# Table of density, basal-plane lattice thermal conductivity at 300 K and mean nearest-neighbour distance for crystals of two elements

The table below gives the density, basal-plane lattice thermal conductivity at 300 K and mean nearest-neighbour distance of 8 crystals of two elements, as calculated with PET-MAD-S 1.6+D3(BJ) in UPET. The mean atomic mass in the table was not calculated but follows from the formula of each crystal.

```
crystal  structure  density (g/cm³)  basal-plane lattice thermal conductivity at 300 K (W/(m K))  mean nearest-neighbour distance (Å)  mean atomic mass (u)
ZnTe      wurtzite              5.7                                                           27                               2.6287                 96.49
CdI2          R-3m              5.7                                                            2                               2.9922                122.07
MgTe     NiAs type              4.9                                                            4                               2.9512                 75.95
SiSn      wurtzite              4.5                                                           58                               2.5978                 73.40
MgTe          R-3m              3.9                                                           10                               2.7807                 75.95
MgTe           R3m              3.8                                                           11                               2.7805                 75.95
MgTe      P4_2/mnm              3.6                                                            5                               2.7638                 75.95
BeS          P-3m1              2.2                                                           86                               2.0790                 20.54
```

- A tendency can be seen for the mean nearest-neighbour distance to be smaller where the basal-plane lattice thermal conductivity at 300 K is higher.
- This does not hold for MgTe (R-3m) and MgTe (P4_2/mnm). The basal-plane lattice thermal conductivity at 300 K of MgTe (R-3m) is higher (10 W/(m K) against 5 W/(m K)), but its mean nearest-neighbour distance is larger, at 2.7807 Å against 2.7638 Å.
- Of all crystals listed, CdI2 has the largest mean nearest-neighbour distance, at 2.9922 Å, and BeS the smallest, at 2.0790 Å.